**A table of elastic constant C13, effective electron mass and elastic constant C12 for crystals of four elements**

For this table we took 8 crystals of four elements and ran PBE calculations in CP2K to get their elastic constant C13, effective electron mass and elastic constant C12.

```
crystal             C13 (GPa)  electron mass (mₑ)  C12 (GPa)
YNbGe2O8 (I-4)          112.1               1.443     152.51
CaZnPI (R3m)              0.1               0.503      21.49
HfCu2HgS4 (I-42m)        57.6               0.441      59.03
LaTaGe2O8 (I-4m2)       108.5               0.419      49.77
CsRbICl (R3m)             8.0               0.389       6.21
LiCuBrF (R3m)            20.7               0.363      37.28
YGa2InN4 (P-42m)        111.7               0.161     111.75
AlGaCu2Se4 (P-3m1)       31.4               0.110      30.14
```

For elastic constant C13, the range ran from 0.1 GPa for CaZnPI up to 112.1 GPa for YNbGe2O8. Crystals whose elastic constant C12 was higher usually had an elastic constant C13 that was higher as well, with some exceptions. Take CaZnPI and CsRbICl. CaZnPI had a higher elastic constant C12 (21.49 GPa vs. 6.21 GPa) but a lower elastic constant C13 (0.1 GPa vs. 8.0 GPa), which went against the trend.